The following density, band gap and lattice parameter a of 8 crystals of space group P3m1 were calculated with Quantum ESPRESSO at the revPBE+D3(BJ) level. Values of mean atomic mass come from the chemical formula rather than from the calculations.

```
crystal,density (g/cm³),mean atomic mass (u),band gap (eV),a (Å)
GaAlN2,4.77,31.18,3.0,3.1379
AlIn2SbN2,6.38,67.73,0.0,3.2487
GaInN2,6.56,53.14,0.4,3.3565
Al2GaP2N,3.29,33.27,0.0,3.6162
Mg2SeS,2.81,39.91,3.2,4.0788
GaInAs2,5.47,83.60,0.0,4.1344
AlIn2SbP2,4.69,73.39,0.0,4.1684
GaInSb2,5.67,107.02,0.0,4.4363
```

Among these crystals, the largest lattice parameter a belongs to GaInSb2 and the smallest lattice parameter a to GaAlN2. In general, the mean atomic mass is higher where the lattice parameter a is larger.

The tendency does not hold for Al2GaP2N and AlIn2SbN2. With a larger lattice parameter a (3.6162 Å against 3.2487 Å), Al2GaP2N still has a lower mean atomic mass (33.27 u against 67.73 u). Averaged over the 4 crystals that contain nitrogen, the lattice parameter a is 3.3398 Å, compared with 4.2045 Å for the rest.